Computed elastic constant C13, Debye temperature and longitudinal speed of sound for a set of crystals of space group P3m1

We calculated the elastic constant C13, Debye temperature and longitudinal speed of sound of 10 crystals of space group P3m1 with SevenNet-l3i5, using SevenNet 0.13.0, and the results are collected in the following table.

\begin{tabular}{lrrr}
\hline
crystal & C13 (GPa) & elastic Debye temperature (K) & longitudinal speed of sound (km/s) \\
\hline
GaAlN2 & 90 & 698.89 & 8.30 \\
Ti3Mo3Si2C4 & 173 & 518.65 & 7.19 \\
CdSiN2 & 94 & 452.48 & 6.12 \\
TiTa3Al2C2 & 122 & 374.53 & 5.24 \\
Co3Ni2Pd5 & 124 & 344.55 & 5.14 \\
SrZnAlSi2 & 34 & 287.30 & 4.86 \\
Cd4SeS3 & 37 & 198.84 & 3.87 \\
Cd6TeS5 & 36 & 193.75 & 3.79 \\
GaIn2Te2Se & 32 & 189.14 & 3.28 \\
Cd4Hg2TeSe5 & 29 & 150.01 & 3.07 \\
\hline
\end{tabular}

In general, a higher elastic constant C13 is accompanied by a higher Debye temperature. One departure from the trend involves Co3Ni2Pd5 and GaAlN2: Co3Ni2Pd5 has the higher elastic constant C13 of the two (124 GPa versus 90 GPa) but the lower Debye temperature (344.55 K versus 698.89 K). Those 3 crystals that contain tellurium show a mean elastic constant C13 of 32 GPa, whereas the others show 96 GPa.